Calculated maximum shift of a host atom, density of states near the Fermi level and outward shift of the neighbours of point defects in crystals that contain lutetium

This table collects calculated maximum shift of a host atom, density of states near the Fermi level and outward shift of the neighbours for 13 point defects in crystals that contain lutetium. All values come from PBE calculations carried out in VASP 6.6.1.

| crystal | crystal structure | defect | max. shift of a host atom (Å) | DOS within 0.4 eV of the Fermi level (states/eV per atom) | mean outward shift of neighbours (Å) |
|---|---|---|---|---|---|
| LuAu | CsCl type | Lu vacancy, cell of 31 atoms | 0.16 | 0.56 | 0.151 |
| LuInAu2 | Heusler | Lu-on-In antisite, cell of 32 atoms | 0.08 | 0.39 | -0.085 |
| Lu2AgIrBi2 | R3m | Bi vacancy (4-fold site), cell of 23 atoms | 0.17 | 0.29 | -0.030 |
| LuNi4Sn | F-43m | Lu vacancy, cell of 23 atoms | 0.51 | 0.91 | -0.083 |
| LaLuPt2Bi2 | R3m | Pt vacancy (next to 4 Bi, 1 La and 3 Lu), cell of 23 atoms | 0.13 | 0.14 | -0.047 |
| LuVFeO4 | R3m | Fe vacancy, cell of 27 atoms | 0.25 | 0.63 | 0.228 |
| LuAl8Cu4 | I4/mmm | Lu-on-Cu antisite, cell of 26 atoms | 0.17 | 0.38 | 0.119 |
| Lu2Al3Fe | R-3m | Lu vacancy, cell of 23 atoms | 0.21 | 0.77 | -0.002 |
| LuYCo4 | F-43m | Y vacancy, cell of 23 atoms | 0.58 | 1.23 | -0.063 |
| LuS | rock salt | Lu vacancy, cell of 31 atoms | 0.02 | 0.37 | -0.018 |
| LuGaFeO4 | R3m | Ga-on-Lu antisite, cell of 28 atoms | 0.23 | 0.38 | -0.129 |
| LuScBiSb | R3m | Bi vacancy, cell of 27 atoms | 0.04 | 0.30 | 0.006 |
| Li2LuIn | Heusler | In-on-Li antisite, cell of 32 atoms | 0.13 | 0.28 | 0.109 |

Crystals with a higher density of states near the Fermi level tend to have a larger maximum shift of a host atom as well, although the relation is not strict. One exception is the Lu-on-In antisite in LuInAu2: its density of states near the Fermi level of 0.39 states/eV per atom is higher than the 0.29 states/eV per atom of the Bi vacancy in Lu2AgIrBi2, but its maximum shift of a host atom, 0.08 Å, is smaller than that of the Bi vacancy in Lu2AgIrBi2, 0.17 Å.